Distance to the site's neighbours and change in volume per atom of point defects in crystals that contain sulfur

The table lists the distance to the site's neighbours and change in volume per atom of 9 point defects in crystals that contain sulfur, calculated with r2SCAN in VASP.

| crystal | crystal structure | defect | mean distance to neighbours (Å) | change in volume (%) |
|---|---|---|---|---|
| ZnS | R3m | 20% C | 2.3116 | −3.951 |
| RbYS2 | R-3m | K-doped, cell of 28 atoms | 3.2883 | −0.676 |
| InAgS2 | I-42d | 25% Zn | 2.3735 | −0.368 |
| PbSbS2Br | C2/m | As-doped, cell of 30 atoms | 2.8423 | 0.325 |
| Zn2HgS3 | P3m1 | Se-doped, cell of 36 atoms | 2.5710 | 0.718 |
| Cd3Hg3Se5S | P3m1 | Br-doped, cell of 36 atoms | 2.9277 | 1.648 |
| Mg2InCuS4 | I-42m | Ag-doped, cell of 32 atoms | 2.5288 | 2.000 |
| Ga2CS | P3m1 | 25% Cd, +2% biaxial strain in the (0001) plane | 2.2003 | 4.231 |
| Zn3SeS2 | Cm | 25% Sb | 2.6058 | 5.927 |

The table shows no clear relation between the change in volume per atom and the distance to the site's neighbours.